The following table contains calculated band gap and effective electron mass for 12 crystals that contain sulfur. The calculations used rev-vdW-DF2 as implemented in Quantum ESPRESSO 7.5.

<table>
<tr><th>crystal</th><th>structure</th><th>band gap (eV)</th><th>electron mass (mₑ)</th></tr>
<tr><td>TiPt2S6</td><td>P-31m</td><td>0.60</td><td>1.279</td></tr>
<tr><td>SiSnS2F2</td><td>Pmn2_1</td><td>1.15</td><td>0.924</td></tr>
<tr><td>VReW2S8</td><td>Imm2</td><td>0.56</td><td>0.746</td></tr>
<tr><td>NbReW2S8</td><td>Pmm2</td><td>0.66</td><td>0.664</td></tr>
<tr><td>Mo4Te5S3</td><td>Pm</td><td>0.50</td><td>0.585</td></tr>
<tr><td>W4SeS7</td><td>P3m1</td><td>0.83</td><td>0.569</td></tr>
<tr><td>PtSn2SeS5</td><td>P3m1</td><td>0.49</td><td>0.381</td></tr>
<tr><td>Sr2Pb2SO3</td><td>Fmm2</td><td>0.65</td><td>0.330</td></tr>
<tr><td>Ge4SeS3</td><td>Pm</td><td>0.95</td><td>0.262</td></tr>
<tr><td>Sn8TeS7</td><td>Cm</td><td>0.66</td><td>0.239</td></tr>
<tr><td>CdPbSeS</td><td>R3m</td><td>0.72</td><td>0.212</td></tr>
<tr><td>Pb4TeSe2S</td><td>Cm</td><td>0.60</td><td>0.157</td></tr>
</table>

SiSnS2F2 has the largest band gap in the table, 1.15 eV. The smallest value, 0.49 eV, belongs to PtSn2SeS5. For these crystals, the band gap and the effective electron mass appear unrelated.